The table lists density of states near the Fermi level and maximum atomic spin moment for 11 films that contain iron, all calculated with PBE in VASP.

| crystal | crystal structure | film | DOS within 0.2 eV of the Fermi level (states/eV per atom) | max. spin moment of an atom (μB) |
|---|---|---|---|---|
| FePd3(100) | Pmmn | 8.9 Å | 0.86 | 3.3 |
| MnFe2CoNi2(001) | P2/m | 18.3 Å | 0.68 | 3.2 |
| Fe3CoNiPt(010) | Amm2 | 7.4 Å | 1.08 | 3.0 |
| FeNi(010) | P4/mmm | 5.4 Å | 1.23 | 3.0 |
| Fe3Co2(110) | – | 10 Å, Co at the surface | 0.92 | 2.5 |
| ZrFe(0001) | – | 8 Å, Fe at the surface | 1.51 | 2.5 |
| FeRu(110) | – | 8 Å, Ru at the surface | 1.30 | 2.5 |
| FeNiB2(010) | Amm2 | 4.4 Å | 0.76 | 2.1 |
| SrFe2As2(101) | I4/mmm | 7.5 Å | 0.79 | 2.0 |
| MgFeB4(11-20) | P6/mmm | 6.0 Å | 0.34 | 0.9 |
| ScTaFeCo(110) | P4mm | 6.5 Å | 0.91 | 0.6 |

The maximum atomic spin moment ranged from 0.6 μB for ScTaFeCo(110) to 3.3 μB for FePd3(100). The data gave no sign of a clear link between density of states near the Fermi level and maximum atomic spin moment. Crystals that contain nickel, 4 in all, averaged 2.8 μB in maximum atomic spin moment, against 2.0 μB for the remaining ones.